**Results for crystals of space group P2: mean nearest-neighbour distance and density**

Calculations with SevenNet-0 in SevenNet were made for 9 crystals of space group P2, and the mean nearest-neighbour distance and density obtained from them are listed below. The column with the mean atomic mass did not come from the calculations but from the formulas.

| crystal | mean nearest-neighbour distance (Å) | density (g/cm³) | mean atomic mass (u) |
|---|---|---|---|
| SiGeO4 | 1.667 | 3.3 | 27.45 |
| ZrSiGeO6 | 1.708 | 2.8 | 31.99 |
| SiGeSnS6 | 2.201 | 2.4 | 45.75 |
| ZrSiPbO6 | 1.795 | 3.6 | 46.94 |
| ZnCdW2O8 | 1.933 | 7.5 | 56.12 |
| MgHgW2O8 | 1.936 | 7.8 | 60.05 |
| CdW2SnO8 | 1.963 | 7.2 | 60.57 |
| HfTaMoSi6 | 2.555 | 7.8 | 69.32 |
| HfTiTaNbN4 | 2.160 | 10.7 | 69.53 |

Where the density was higher, the mean atomic mass was mostly higher too. This did not hold for SiGeO4 and SiGeSnS6. The density of SiGeO4 was higher (3.3 g/cm³ against 2.4 g/cm³), while its mean atomic mass was lower (27.45 u against 45.75 u). The heavier atoms of SiGeSnS6 did not make it the denser crystal. Its volume per atom was 31.6 Å³, while that of SiGeO4 was 13.9 Å³, and this difference in volume more than made up for the difference in mass. The values of the density spanned the range between SiGeSnS6, with 2.4 g/cm³, and HfTiTaNbN4, with 10.7 g/cm³.